Results for point defects in crystals that contain nitrogen: change in volume per atom and distance to the site's neighbours

This table contains calculated values of change in volume per atom and distance to the site's neighbours for 17 point defects in crystals that contain nitrogen. The calculations used r2SCAN and were carried out in VASP.

| crystal | crystal structure | defect | change in volume (%) | mean distance to neighbours (Å) |
|---|---|---|---|---|
| Ga2InN3 | P6_3mc | Al-doped, cell of 36 atoms | −0.46 | 1.930 |
| GaAlN2 | P3m1 | Mn-doped, cell of 48 atoms | 0.57 | 1.972 |
| ScAlN2 | R-3m | Si-doped, cell of 32 atoms | −0.95 | 2.002 |
| InAlN2 | P3m1 | C-doped, cell of 36 atoms | 0.60 | 2.047 |
| Hf2Ti5N7 | C2/m | 14.3% C | 0.91 | 2.146 |
| TaVN2 | P-6 | 16.7% Nb | −0.06 | 2.166 |
| In6As5N | P31m | Sn-doped, cell of 36 atoms | 0.41 | 2.167 |
| InN | wurtzite | 5.56% O | 0.59 | 2.236 |
| W3Mo5N8 | P3m1 | 4.17% O | 0.19 | 2.239 |
| ZrTiN2 | R-3m | Mo-doped, cell of 28 atoms | 0.29 | 2.245 |
| ZrHf2CN2 | I4mm | 25% Ti | −2.24 | 2.256 |
| Ti4C3N | Pm-3m | P-doped, cell of 32 atoms | 3.63 | 2.309 |
| MoN | P6_3/mmc | 25% Lu | 6.27 | 2.389 |
| YSc5N6 | P2/m | S-doped, cell of 24 atoms | 3.95 | 2.450 |
| In3AsPN | P3m1 | 16.7% Sn | 1.68 | 2.605 |
| Hf2Ti3N5 | Immm | 20% Se | 17.87 | 2.691 |
| Sc4AlN5 | R-3m | 20% Si | 13.71 | 2.785 |

On the whole, distance to the site's neighbours follows change in volume per atom. Entries with a larger change in volume per atom mostly show a larger distance to the site's neighbours. Compare Mn-doped GaAlN2 (change in volume per atom 0.57 %, distance to the site's neighbours 1.972 Å) with ZrHf2CN2 with 25% Ti (change in volume per atom −2.24 %, distance to the site's neighbours 2.256 Å). Here the crystal with the larger change in volume per atom has the smaller distance to the site's neighbours. Distance to the site's neighbours ranges from 1.930 Å for Al-doped Ga2InN3 to 2.785 Å for Sc4AlN5 with 20% Si.